### Crystals that contain copper compared by density, formation energy and mean nearest-neighbour distance

We take 12 crystals that contain copper and compare their density, formation energy and mean nearest-neighbour distance, calculated with PBEsol using VASP 6.6.1. The mean atomic mass is not a calculated result. It follows directly from the formula.

| crystal | structure | density (g/cm³) | formation energy (eV/atom) | mean atomic mass (u) | mean nearest-neighbour distance (Å) |
|---|---|---|---|---|---|
| ZrCu5 | F-43m | 8.65 | −0.134 | 68 | 2.531 |
| AlInCu2O4 | P-3m1 | 5.87 | −1.572 | 42 | 1.893 |
| Na2CuF4 | P2_1/c | 3.60 | −2.235 | 27 | 2.017 |
| GaCuW2O8 | C2/c | 8.14 | −1.913 | 52 | 1.887 |
| Mn2CuIr | C2/m | 12.29 | 0.065 | 91 | 2.561 |
| NiCuSn | P3m1 | 8.21 | 0.110 | 80 | 2.508 |
| In4CuPd | I422 | 8.94 | −0.226 | 105 | 2.772 |
| Fe8Ni3Cu | P-3m1 | 8.59 | 0.089 | 57 | 2.481 |
| ScCuTe2 | I-42d | 5.13 | −0.560 | 91 | 2.626 |
| AlNiCu | Fmmm | 6.57 | −0.049 | 50 | 2.415 |
| CuSe2 | Pa-3 | 6.65 | −0.113 | 74 | 2.418 |
| InCuTeO | Pmm2 | 6.56 | −0.435 | 80 | 2.237 |

As the mean nearest-neighbour distance goes up, the mean atomic mass mostly goes up with it. The trend fails for Fe8Ni3Cu and InCuTeO. Fe8Ni3Cu leads in mean nearest-neighbour distance, 2.481 Å to 2.237 Å, and yet its mean atomic mass of 57 u is lower than the 80 u of InCuTeO. Na2CuF4 and GaCuW2O8 likewise go against the tendency. Although Na2CuF4 has a larger mean nearest-neighbour distance than GaCuW2O8 (2.017 Å and 1.887 Å), the mean atomic mass of Na2CuF4 is lower (27 u and 52 u). The largest mean nearest-neighbour distance belongs to In4CuPd, at 2.772 Å, and the smallest mean nearest-neighbour distance to GaCuW2O8, at 1.887 Å.